Below are distance to the site's neighbours, change in volume per atom and substitution energy of 6 hydrogen-doped crystals. The values come from PET-MAD-S 1.6 calculations run in UPET.

| crystal | crystal structure | defect | mean distance to neighbours (Å) | change in volume (%) | substitution energy (eV) |
|---|---|---|---|---|---|
| Ti2N | I4_1/amd | H-doped, cell of 30 atoms | 2.09 | -0.4 | 4.2 |
| NbN | NiAs type | H-doped, cell of 36 atoms | 2.19 | -0.4 | 2.2 |
| TiN | rock salt | H-doped, cell of 32 atoms | 2.15 | -0.4 | 2.6 |
| ZrHf2N2 | R3m | H-doped, cell of 35 atoms | 2.34 | 0.0 | 3.7 |
| WN | WC type | H-doped, cell of 36 atoms | 2.14 | 0.1 | 1.1 |
| Si7C | R3m | H-doped, cell of 32 atoms | 1.51 | 4.8 | -0.6 |

At the top of the substitution energy range is H-doped Ti2N with 4.2 eV. At the bottom is H-doped Si7C with -0.6 eV. Substitution energy and change in volume per atom tend to move in opposite directions: where substitution energy is higher, change in volume per atom is usually smaller. Compare H-doped ZrHf2N2 and H-doped NbN: substitution energy is 3.7 eV and 2.2 eV, change in volume per atom is 0.0 % and -0.4 %. So H-doped ZrHf2N2 has the higher substitution energy but the larger change in volume per atom.